**Calculated Poisson's ratio and mean nearest-neighbour distance of crystals of space group P4/mmm**

I ran PET-MAD-S 1.6 calculations in UPET for 10 crystals of space group P4/mmm. The table gives the resulting Poisson's ratio and mean nearest-neighbour distance for each of them.

\begin{tabular}{lrr}
\hline
crystal & Poisson's ratio & mean nearest-neighbour distance (Å) \\
\hline
Zr2TiZn & 0.376 & 2.9291 \\
MgZr2Ti & 0.335 & 3.0462 \\
Mg3BN3 & 0.301 & 1.7526 \\
K2PdF4 & 0.274 & 2.1966 \\
CaLiMg2 & 0.235 & 3.1321 \\
YInN2 & 0.228 & 2.3945 \\
YGaN2 & 0.227 & 2.3173 \\
ThY & 0.225 & 3.5238 \\
Sc5InN6 & 0.195 & 2.2294 \\
YAlN2 & 0.185 & 2.2883 \\
\hline
\end{tabular}

The Poisson's ratio ranges from 0.185 for YAlN2 up to 0.376 for Zr2TiZn. I find no clear connection between Poisson's ratio and mean nearest-neighbour distance among these crystals. Among the 4 crystals that contain yttrium, the Poisson's ratio averages 0.216. The remaining crystals average 0.286.